### Table of mean nearest-neighbour distance and electron affinity: films that contain aluminium

Using VASP 6.6.1 and PBEsol, the mean nearest-neighbour distance and electron affinity were calculated for 18 films that contain aluminium. The results are tabulated below.

| crystal | crystal structure | film | mean nearest-neighbour distance (Å) | electron affinity (eV) |
|---|---|---|---|---|
| AlCuO2(100) | Pna2_1 | 13.0 Å | 1.78 | 4.15 |
| GaAlN2(11-20) | P3m1 | 6.3 Å | 1.84 | 3.66 |
| AlGa5N6(10-10) | P31m | 4.8 Å | 1.86 | 4.21 |
| AlIn2Cu3O6(100) | C2/m | 15.2 Å | 1.89 | 4.61 |
| Sc2AlGa3N6(10-10) | P31m | 9.9 Å | 1.92 | 2.23 |
| AlGaAsN(11-20) | R3m | 3.6 Å | 1.97 | 3.54 |
| AlIn2N3(110) | – | 11 Å, Al at the surface | 2.01 | 4.97 |
| Sc3AlN4(010) | C2/m | 7.7 Å | 2.04 | 2.94 |
| Al2GaP2N(100) | Imm2 | 9.0 Å | 2.12 | 4.39 |
| ScAlIn2N4(110) | – | 9 Å, Al at the surface | 2.16 | 4.17 |
| Al3AsP2(11-20) | P3m1 | 3.9 Å | 2.32 | 3.84 |
| AlCuSe2(110) | I-42d | 3.9 Å | 2.34 | 3.39 |
| AlGa2InP4(010) | Cm | 9.8 Å | 2.36 | 3.94 |
| Al2AsP(11-20) | P3m1 | 11.9 Å | 2.37 | 3.98 |
| AlIn2AsP2(010) | Cm | 4.1 Å | 2.39 | 3.70 |
| Al2Ga3As5(100) | I-4m2 | 4.0 Å | 2.40 | 3.80 |
| AlGa2SbAs2(11-20) | P3m1 | 8.3 Å | 2.48 | 4.13 |
| AlIn4As5(11-20) | R3m | 8.5 Å | 2.57 | 4.02 |

Within this table, knowing the electron affinity of a crystal gives little indication of its mean nearest-neighbour distance. With electron affinities of 4.21 eV and 4.13 eV, AlGa5N6(10-10) and AlGa2SbAs2(11-20) are nearly alike in this respect, but their mean nearest-neighbour distances, 1.86 Å and 2.48 Å, are clearly apart.